We calculated the electron affinity and band gap of 8 single layers with rSCAN, using GPAW 26.7.0, and the results are given below. The geometries used here came from an earlier relaxation with r2SCAN+D3(BJ).

```json
[
  {"crystal": "ZrHfSe4", "electron affinity (eV)": 5.101, "band gap (eV)": 0.9},
  {"crystal": "GaSe", "electron affinity (eV)": 3.564, "band gap (eV)": 2.6},
  {"crystal": "SiS2", "electron affinity (eV)": 3.850, "band gap (eV)": 2.1},
  {"crystal": "GaTe", "electron affinity (eV)": 3.750, "band gap (eV)": 1.8},
  {"crystal": "Bi2Se3", "electron affinity (eV)": 5.025, "band gap (eV)": 1.2},
  {"crystal": "BiClO", "electron affinity (eV)": 4.574, "band gap (eV)": 3.2},
  {"crystal": "MoS2", "electron affinity (eV)": 4.467, "band gap (eV)": 1.7},
  {"crystal": "AlCl3", "electron affinity (eV)": 2.064, "band gap (eV)": 6.3}
]
```

The electron affinity ranged from 2.064 eV for AlCl3 to 5.101 eV for ZrHfSe4. Where the band gap was larger, the electron affinity was usually smaller. This did not hold for BiClO and GaTe. BiClO had a larger band gap (3.2 eV, against 1.8 eV for GaTe), and yet its electron affinity was larger: 4.574 eV against 3.750 eV.